# Calculated maximum shift of a host atom, outward shift of the neighbours and density of states near the Fermi level of point defects in crystals that contain hafnium

For 9 point defects in crystals that contain hafnium, the maximum shift of a host atom, outward shift of the neighbours and density of states near the Fermi level were calculated with PBEsol, using VASP, and are collected in the table.

| crystal | crystal structure | defect | max. shift of a host atom (Å) | mean outward shift of neighbours (Å) | DOS within 0.4 eV of the Fermi level (states/eV per atom) |
|---|---|---|---|---|---|
| Hf4C3N | Pm-3m | N-on-C antisite, cell of 32 atoms | 0.015 | 0.01 | 0.19 |
| HfTi4N5 | C2/m | Ti vacancy (site 2 of 2), cell of 29 atoms | 0.116 | 0.08 | 0.33 |
| Ba3Sc2HfO9 | P-3m1 | Ba vacancy (site 1 of 2), cell of 29 atoms | 0.116 | 0.06 | 0.95 |
| Hf2TiCN2 | P-3m1 | N-on-C antisite, cell of 24 atoms | 0.015 | 0.01 | 0.33 |
| HfCo2 | cubic Laves | Co vacancy, cell of 23 atoms | 0.024 | -0.02 | 1.29 |
| ZrHfTiN3 | P3m1 | Hf-on-Ti antisite, cell of 24 atoms | 0.034 | 0.03 | 0.33 |
| HfTiCuSb3 | Pmm2 | Hf-on-Ti antisite, cell of 24 atoms | 0.067 | 0.05 | 0.60 |
| HfTi3C2N2 | Pmm2 | N vacancy (site 1 of 2), cell of 31 atoms | 0.125 | 0.08 | 0.29 |
| HfN | NiAs type | N vacancy, cell of 35 atoms | 0.073 | 0.03 | 0.26 |

In general, the outward shift of the neighbours is larger where the maximum shift of a host atom is larger. One exception is given by the Co vacancy in HfCo2 and the N-on-C antisite in Hf4C3N, with values of maximum shift of a host atom of 0.024 Å and 0.015 Å and values of outward shift of the neighbours of -0.02 Å and 0.01 Å. Here the crystal with the larger maximum shift of a host atom, the Co vacancy in HfCo2, has the smaller outward shift of the neighbours.